The mean nearest-neighbour distance and density of 15 crystals of space group I-42m were computed with PET-OMAD-S+D3(BJ) in UPET 0.3.1. The table collects the results. The mean atomic mass is not a calculated result. It follows from the formula.

```
crystal     mean nearest-neighbour distance (Å)  mean atomic mass (u)  density (g/cm³)
In4GeBi2Te                               2.7013                134.68              6.6
CdAu2SiTe4                               2.6049                130.60              7.4
ZnIn2SnSb4                               2.6694                112.60              5.9
ZnIn2Se4                                 2.4835                 87.27              5.7
CdCu2SnSe4                               2.4179                 84.26              6.0
LiInCd2Se4                               2.5182                 82.81              5.3
ZnCu2GeSe4                               2.3584                 72.62              5.8
ZnCu2SiSe4                               2.3258                 67.06              5.6
Ga4As2PN                                 2.1390                 59.21              5.4
TiCu4S4                                  2.2451                 47.81              5.0
TiSn3O8                                  1.9570                 44.33              6.8
Zr3TiO8                                  1.9701                 37.46              5.8
Al2GaInN4                                1.9336                 36.82              5.3
SrCaTi2O6                                2.0413                 31.94              4.8
Na3VO4                                   1.9216                 22.99              2.7
```

- Of all entries, In4GeBi2Te has the largest mean nearest-neighbour distance (2.7013 Å). Na3VO4 has the smallest (1.9216 Å).
- The mean nearest-neighbour distance and the mean atomic mass tend to rise together.
- SrCaTi2O6 and TiSn3O8 go against this tendency. The mean nearest-neighbour distance of SrCaTi2O6 is larger (2.0413 Å against 1.9570 Å), yet its mean atomic mass is lower (31.94 u against 44.33 u).